### Maximum atomic spin moment, Fermi velocity and degree of spin polarisation near the Fermi level for crystals of space group P3m1 that contain copper

The table below lists the maximum atomic spin moment, Fermi velocity and degree of spin polarisation near the Fermi level of 6 crystals of space group P3m1 that contain copper. All values were calculated with r2SCAN in VASP 6.6.1. The crystal structures themselves come from an earlier relaxation with PBEsol, a separate method.

```
crystal   max. spin moment of an atom (μB)  mean Fermi velocity (×10⁵ m/s)  degree of spin polarisation (%)
NiCuIr                                 0.7                             3.9                              9.6
NiCuPt                                 0.8                             4.0                             59.9
CoNiCu                                 1.9                             3.5                             69.3
CoNi2Cu                                1.9                             3.1                             70.0
FeCoCu                                 2.7                             2.7                             73.0
CrCuTeSe                               3.3                             3.5                             70.3
```

Of all the crystals in the table, CrCuTeSe has the largest maximum atomic spin moment, 3.3 μB, and NiCuIr has the smallest, 0.7 μB. There is a tendency here: a higher degree of spin polarisation near the Fermi level usually goes along with a larger maximum atomic spin moment. The trend is not followed by FeCoCu and CrCuTeSe. The degree of spin polarisation near the Fermi level of FeCoCu is higher (73.0 %, against 70.3 % for CrCuTeSe), while the maximum atomic spin moment of FeCoCu, at 2.7 μB, is smaller than the 3.3 μB of CrCuTeSe. CoNiCu and CrCuTeSe have nearly the same degree of spin polarisation near the Fermi level (69.3 % and 70.3 %), but clearly different values of the maximum atomic spin moment: 1.9 μB and 3.3 μB.